# Calculated values of change in volume per atom and distance to the site's neighbours across point defects in crystals that contain scandium

For 12 point defects in crystals that contain scandium, the table reports the change in volume per atom and distance to the site's neighbours. All entries come from MACE-MPA-0 calculations that we run in MACE.

```json
[
  {"crystal": "ScIn3O6", "crystal structure": "R3", "defect": "Hg-doped, cell of 40 atoms", "change in volume (%)": 1.4, "mean distance to neighbours (Å)": 2.399},
  {"crystal": "YScF6", "crystal structure": "Fm-3m", "defect": "Ti-doped, cell of 32 atoms", "change in volume (%)": -7.2, "mean distance to neighbours (Å)": 1.995},
  {"crystal": "ScAlO3", "crystal structure": "R3", "defect": "Ti-doped, cell of 40 atoms", "change in volume (%)": -0.9, "mean distance to neighbours (Å)": 2.033},
  {"crystal": "LaScSi2O7", "crystal structure": "C2", "defect": "14.3% N", "change in volume (%)": 2.0, "mean distance to neighbours (Å)": 1.693},
  {"crystal": "Y2Sc2AlN5", "crystal structure": "Cm", "defect": "16.7% Pb", "change in volume (%)": 2.4, "mean distance to neighbours (Å)": 2.493},
  {"crystal": "ScAl2N3", "crystal structure": "P6_3mc", "defect": "Fe-doped, cell of 36 atoms", "change in volume (%)": -1.5, "mean distance to neighbours (Å)": 1.974},
  {"crystal": "ScTaO4", "crystal structure": "Cmmm", "defect": "F-doped, −3% biaxial strain in the (100) plane, cell of 24 atoms", "change in volume (%)": -0.4, "mean distance to neighbours (Å)": 2.136},
  {"crystal": "ScHF2", "crystal structure": "P4/mmm", "defect": "12.5% O", "change in volume (%)": 3.9, "mean distance to neighbours (Å)": 1.890},
  {"crystal": "YSc2AlN4", "crystal structure": "Cm", "defect": "C-doped, cell of 32 atoms", "change in volume (%)": 0.5, "mean distance to neighbours (Å)": 2.279},
  {"crystal": "Sc5Al2N7", "crystal structure": "C2/m", "defect": "7.14% C", "change in volume (%)": 1.0, "mean distance to neighbours (Å)": 2.224},
  {"crystal": "Sc3PO7", "crystal structure": "R3m", "defect": "7.14% F", "change in volume (%)": 1.2, "mean distance to neighbours (Å)": 1.666},
  {"crystal": "ScAlGaN3", "crystal structure": "P3m1", "defect": "5.56% S", "change in volume (%)": 3.6, "mean distance to neighbours (Å)": 2.447}
]
```

Across the table, the distance to the site's neighbours gives no clear indication of the change in volume per atom. Although the distance to the site's neighbours of Ti-doped YScF6 (1.995 Å) is close to that of Fe-doped ScAl2N3 (1.974 Å), their change in volume per atom differs clearly, at −7.2 % and −1.5 %. The table spans change in volume per atom values between −7.2 %, for Ti-doped YScF6, and 3.9 %, for ScHF2 with 12.5% O.